Band gap and surface energy of films with (111) faces

The values of band gap and surface energy below were calculated, not measured. They cover 8 films with (111) faces and were obtained with LDA in CP2K.

| crystal | crystal structure | film | band gap (eV) | surface energy (J/m²) |
|---|---|---|---|---|
| Na2Te(111) | antifluorite | 12.3 Å | 2.1 | 0.264 |
| CaCl2(111) | fluorite | 7.6 Å | 5.0 | 0.315 |
| Te(111) | Pm-3m | 3.6 Å | 0.0 | 0.634 |
| Ag2O(111) | Pn-3m | 10.9 Å | 0.4 | 0.725 |
| Mg2C(111) | antifluorite | 15.7 Å | 1.1 | 0.940 |
| NiSi2(111) | fluorite | 15.7 Å | 0.0 | 1.324 |
| Ni3Ge(111) | Cu3Au type | 6.1 Å | 0.0 | 2.111 |
| Co(111) | fcc | 4.0 Å | 0.0 | 2.586 |

Where the band gap is larger, the surface energy is usually lower. One exception involves Mg2C(111) and Te(111). Of the two, Mg2C(111) has the larger band gap, 1.1 eV to 0.0 eV. Its surface energy, at 0.940 J/m², is higher than the 0.634 J/m² of Te(111). Of all entries, Co(111) has the highest surface energy (2.586 J/m²). Na2Te(111) has the lowest (0.264 J/m²).